Using HSE06 in VASP 6.6.1, we calculated the minimum direct gaps of 7 crystals of three elements, and the results are collected in the table below. Each structure had first been relaxed with PBEsol, a separate method from that used for the calculations themselves. The mean atomic mass needs no calculation of this kind, as it follows from the formula alone.

```
crystal   structure  minimum direct gap (eV)  mean atomic mass (u)
Lu2Si2O7       C2/m                      6.5                 47.10
K5ICl4         R-3m                      4.7                 46.42
ZrSnO4         Cmmm                      3.8                 45.66
CsLiO          Cmcm                      2.8                 51.95
Zn5Se4S       I-4m2                      2.6                 67.48
MgHgS2        P-4m2                      2.2                 72.25
AlInTe2        Pnma                      0.4                 99.25
```

Where the mean atomic mass is higher, the minimum direct gap is usually smaller. The trend is not without exceptions. The mean atomic mass of Lu2Si2O7 is higher than that of ZrSnO4, 47.10 u compared with 45.66 u, but the minimum direct gap of Lu2Si2O7 is larger: 6.5 eV against 3.8 eV.